**Calculated values: density and volume per atom of crystals of space group Pm**

This table covers 17 crystals of space group Pm. Their density and volume per atom were obtained from calculations with PBEsol in Quantum ESPRESSO. The mean atomic mass is not a calculated result but follows directly from the chemical formula.

```
crystal       density (g/cm³)  mean atomic mass (u)  volume per atom (Å³)
B2AsP                   4.208                    32                12.579
Ge3SnS4                 4.665                    58                20.683
Al2InBN4                4.694                    29                10.419
Al2In2SbAs3             4.888                    79                26.760
Ga5InSbAs2P3            4.967                    69                23.066
Sc2ZnSnN4               4.982                    41                13.751
ZnHgS2O8                5.280                    38                12.006
HfSi3GeSnN8             5.381                    40                12.479
Ti5NiPd2Si8             5.410                    46                14.112
In4Sb2AsP               5.502                   101                30.506
Ba2SrTi3O9              5.782                    43                12.442
KAuH2O2                 5.831                    45                12.819
Ni8Si3Ge                8.007                    52                10.826
Ni2PdPtSi4              8.329                    66                13.239
TaNbW2Si6Ge2            9.292                    80                14.226
TiW2MoGe8               9.630                    91                15.699
NiPtSiGe               10.550                    89                13.949
```

Where the volume per atom is larger, the mean atomic mass is usually higher too. Take B2AsP and Ni8Si3Ge. The volume per atom of B2AsP is larger, 12.579 Å³ against 10.826 Å³, but its mean atomic mass, 32 u, is lower than that of Ni8Si3Ge, 52 u. The tendency is also broken by Ge3SnS4 and NiPtSiGe, since the larger volume per atom belongs to Ge3SnS4 (20.683 Å³, against 13.949 Å³ for NiPtSiGe) while Ge3SnS4 has the lower mean atomic mass (58 u, against 89 u). The mean volume per atom is 26.777 Å³ for the 3 crystals that contain antimony and 13.516 Å³ for all other crystals in the table.